### Crystals that contain silver and their degree of spin polarisation near the Fermi level and density of states near the Fermi level

Calculated values of degree of spin polarisation near the Fermi level and density of states near the Fermi level are reported here for 14 crystals that contain silver. They were obtained with FLEUR at the PBE level. The crystal structures had previously been relaxed with PBEsol. The mean atomic mass is fixed by the chemical formula and is therefore not a result of the calculations.

```
crystal             mean atomic mass (u)  degree of spin polarisation (%)  DOS within 0.2 eV of the Fermi level (states/eV per atom)
TiAg2Au (P4/mmm)                  115.14                               24                                                      0.700
BaIn2CoAg (I4mm)                  106.75                               27                                                      0.942
MnAg3 (Pmm2)                       94.64                               40                                                      0.482
TiAg3 (Cu3Au type)                 92.87                               54                                                      1.375
CoAg2 (CdI2 type)                  91.56                               65                                                      0.821
CoAg (WC type)                     83.40                               71                                                      1.028
CoAg (NiAs type)                   83.40                               71                                                      1.015
CoAg (Cmmm)                        83.40                               73                                                      1.059
CoCu2Ag (P-6m2)                    73.47                               49                                                      0.663
Co2CuAg (P-6m2)                    72.32                               68                                                      0.971
Co2NiAg (R3m)                      71.11                               65                                                      0.921
Fe2NiAg (P3m1)                     69.56                               61                                                      0.877
TiCo2Ag (P4/mmm)                   68.40                               83                                                      0.628
AlCo2Ag (P4/mmm)                   63.18                               77                                                      1.166
```

Across the table, the degree of spin polarisation near the Fermi level is highest for TiCo2Ag (83 %) and lowest for TiAg2Au (24 %). As a rule, though not in every case, the degree of spin polarisation near the Fermi level is lower for crystals whose mean atomic mass is higher. A comparison of CoAg (Cmmm) and Fe2NiAg runs against this tendency. CoAg (Cmmm) has the higher mean atomic mass of the two (83.40 u against 69.56 u), while its degree of spin polarisation near the Fermi level (73 %) is higher than that of Fe2NiAg (61 %). Another such case involves CoAg2 and CoCu2Ag. Here CoAg2 has the higher mean atomic mass (91.56 u versus 73.47 u), whereas its degree of spin polarisation near the Fermi level (65 %) is higher than that of CoCu2Ag (49 %). The mean degree of spin polarisation near the Fermi level is 65 % for the 10 crystals that contain cobalt and 45 % for those that do not.